### A table of band gaps for crystals that contain magnesium

For 9 crystals that contain magnesium, the band gaps were calculated with SCAN using VASP 6.6.1, and the results are collected in the following table. Relaxed structures were taken from a prior step with PBEsol. No calculation is needed for the mean atomic mass, which is given by the formula.

| crystal | structure | mean atomic mass (u) | band gap (eV) |
|---|---|---|---|
| ScAlMgO4 | R3m | 22.89 | 5.002 |
| Mg2GeO4 | P-3m1 | 26.46 | 4.035 |
| Mg2CrSO8 | Amm2 | 21.72 | 2.798 |
| Mg2SeS | Pmmn | 39.91 | 2.576 |
| MgGa2In2CdO8 | Pm | 45.27 | 1.746 |
| Mg2SiSnSb4 | I-4 | 85.31 | 0.841 |
| Mg2SiSnN4 | Pm | 31.43 | 0.552 |
| Mg2BiSbN4 | I-4m2 | 54.42 | 0.000 |
| MgV3Cu3Pd | P4mm | 59.27 | 0.000 |

Taken on their own, the 4 crystals that contain oxygen give a mean band gap of 3.395 eV, against 0.794 eV for the rest. On the whole, a larger band gap goes with a lower mean atomic mass in this table. For MgGa2In2CdO8 and Mg2SiSnN4 the tendency does not hold. With 1.746 eV, the band gap of MgGa2In2CdO8 is larger than the 0.552 eV of Mg2SiSnN4, yet its mean atomic mass, 45.27 u, is higher than 31.43 u.